**Table: maximum zone-centre phonon frequency without LO shift, Young's modulus and transverse speed of sound of crystals that contain zinc**

The table lists 16 crystals that contain zinc together with their maximum zone-centre phonon frequency without LO shift, Young's modulus and transverse speed of sound. All values were calculated with PBEsol in VASP 6.6.1.

```
crystal	max. phonon at Γ, no LO shift (cm⁻¹)	Young's modulus (GPa)	transverse speed of sound (km/s)
Mg4ZnCdO6 (P-3m1)	642.3	225.38	4.17
ZnBe3Se2S2 (R3m)	611.7	120.46	3.51
TiZnN2 (I-42d)	758.1	156.10	3.42
Na2ZnSnO4 (C2/m)	563.0	151.14	3.34
MgZn3O4 (Cm)	547.5	113.06	2.88
LiZnF3 (Pnma)	500.1	89.12	2.84
ZrZn2 (cubic Laves)	275.8	150.20	2.77
Zn3SeS2 (I-4m2)	320.3	84.14	2.63
CaZn3O4 (I-42m)	525.7	80.74	2.46
Zn5Te2Se3 (Imm2)	227.7	69.48	2.19
Cu2ZnSnSe4 (I-42m)	222.9	66.55	2.09
MgZn (P4/mmm)	222.3	46.83	2.00
MgZnPI (P3m1)	391.5	30.09	1.74
MgZn2Cd2Te5 (Imm2)	282.8	43.09	1.73
ZnCdNiSn (P3m1)	264.4	58.89	1.64
Zn2CdHg2Te5 (Imm2)	178.7	44.98	1.59
```

- For the Young's modulus, the two ends of the range are Mg4ZnCdO6 and MgZnPI. Mg4ZnCdO6 sits at the top with 225.38 GPa, and MgZnPI sits at the bottom with 30.09 GPa.
- Compare the columns for transverse speed of sound and Young's modulus. Where the transverse speed of sound is higher, the Young's modulus is mostly higher too.
- Not every pair fits. Compare ZnBe3Se2S2 (transverse speed of sound 3.51 km/s, Young's modulus 120.46 GPa) with Na2ZnSnO4 (transverse speed of sound 3.34 km/s, Young's modulus 151.14 GPa). The transverse speed of sound is higher for ZnBe3Se2S2, and yet the Young's modulus is lower.
- A further exception comes from MgZn3O4 and ZrZn2. Here MgZn3O4 has a higher transverse speed of sound of 2.88 km/s, while ZrZn2 has 2.77 km/s. Even so, the Young's modulus of MgZn3O4 is lower: 113.06 GPa against 150.20 GPa.
- For the Young's modulus, a mean of 142.58 GPa holds for the 4 crystals that contain oxygen, and a mean of 79.99 GPa for the others.